The table lists the band gap, electron affinity, surface energy and ionisation energy of 6 films with (110) faces, calculated with vdW-DF-C09 in SIESTA 5.4.2.

| crystal | crystal structure | film | band gap (eV) | electron affinity (eV) | surface energy (J/m²) | ionisation energy (eV) |
|---|---|---|---|---|---|---|
| KH(110) | rock salt | 11.9 Å | 2.7 | 0.407 | 0.4 | 3.100 |
| InSb(110) | zinc blende | 13.8 Å | 0.5 | 3.966 | 0.5 | 4.454 |
| MgZnO2(110) | P4/mmm | 8.6 Å | 1.4 | 3.152 | 1.2 | 4.592 |
| GaAs(110) | zinc blende | 16.1 Å | 0.8 | 4.053 | 0.8 | 4.868 |
| CdTe(110) | zinc blende | 4.7 Å | 2.1 | 3.154 | 0.4 | 5.296 |
| GaAgSe2(110) | I-42d | 8.4 Å | 1.4 | 4.382 | 0.5 | 5.818 |

KH(110) shows the smallest electron affinity, 0.407 eV, and GaAgSe2(110) the largest, 4.382 eV. In most pairs of crystals, the one with the larger electron affinity also has the higher ionisation energy. Compare InSb(110) with MgZnO2(110): InSb(110) has the larger electron affinity (3.966 eV versus 3.152 eV) but the lower ionisation energy (4.454 eV versus 4.592 eV).